The values of volume per atom, formation energy and density of states near the Fermi level shown here for 8 crystals of space group C2/m were obtained from calculations with r2SCAN, run in the unnamed plane-wave code.

| crystal | volume per atom (Å³) | formation energy (eV/atom) | DOS within 0.2 eV of the Fermi level (states/eV per atom) |
|---|---|---|---|
| HfTa2NbC4 | 11.44 | -0.8525 | 0.29 |
| MoAs2 | 16.96 | -0.2768 | 0.33 |
| WP2 | 14.70 | -0.3857 | 0.27 |
| Ni5Si3Ge2 | 12.67 | -0.1847 | 0.47 |
| Zr2V2WMo | 17.39 | -0.0906 | 1.09 |
| CaCu2Sn2 | 21.13 | -0.3407 | 0.35 |
| VP2 | 13.62 | -0.6612 | 0.13 |
| VW2Si6 | 13.15 | -0.3491 | 0.29 |

On the whole, formation energy and density of states near the Fermi level rise together in this table: where the formation energy is higher, the density of states near the Fermi level is mostly higher too. The tendency does not hold for WP2 and HfTa2NbC4. Although the formation energy of WP2 is higher (-0.3857 eV/atom compared with -0.8525 eV/atom), its density of states near the Fermi level of 0.27 states/eV per atom is lower than the 0.29 states/eV per atom of HfTa2NbC4. In density of states near the Fermi level, the table spans from VP2, at 0.13 states/eV per atom, up to Zr2V2WMo, at 1.09 states/eV per atom.